The following table gives the calculated work function, mean nearest-neighbour distance and surface energy for each of 9 films with (110) faces. All values were obtained with PBEsol in GPAW.

```
crystal,crystal structure,film,work function (eV),mean nearest-neighbour distance (Å),surface energy (J/m²)
LiZn(110),CsCl type,4.3 Å,3.012,2.63,0.6
MnGa(110),P4/mmm,5.7 Å,4.592,2.60,1.8
TiRu(110),CsCl type,10.8 Å,4.589,2.59,2.8
Li2ZnGe(110),F-43m,4.3 Å,3.188,2.54,0.7
Cu(110),fcc,3.8 Å,4.544,2.44,1.9
TiNiSi(110),half-Heusler,5.9 Å,4.241,2.32,2.6
Si2GeC(110),I-42d,7.0 Å,4.644,1.99,1.6
CrN(110),rock salt,4.3 Å,4.643,1.99,2.3
BP(110),zinc blende,4.8 Å,5.957,1.92,2.2
```

The work function ranges from 3.012 eV for LiZn(110) to 5.957 eV for BP(110). The mean nearest-neighbour distance and the work function tend to move in opposite directions: where the mean nearest-neighbour distance is larger, the work function is mostly smaller. Consider, as a counterexample, MnGa(110) and TiNiSi(110). The mean nearest-neighbour distance is 2.60 Å for MnGa(110) and 2.32 Å for TiNiSi(110), whereas the work function is 4.592 eV and 4.241 eV, so the work function of MnGa(110) is larger despite its larger mean nearest-neighbour distance.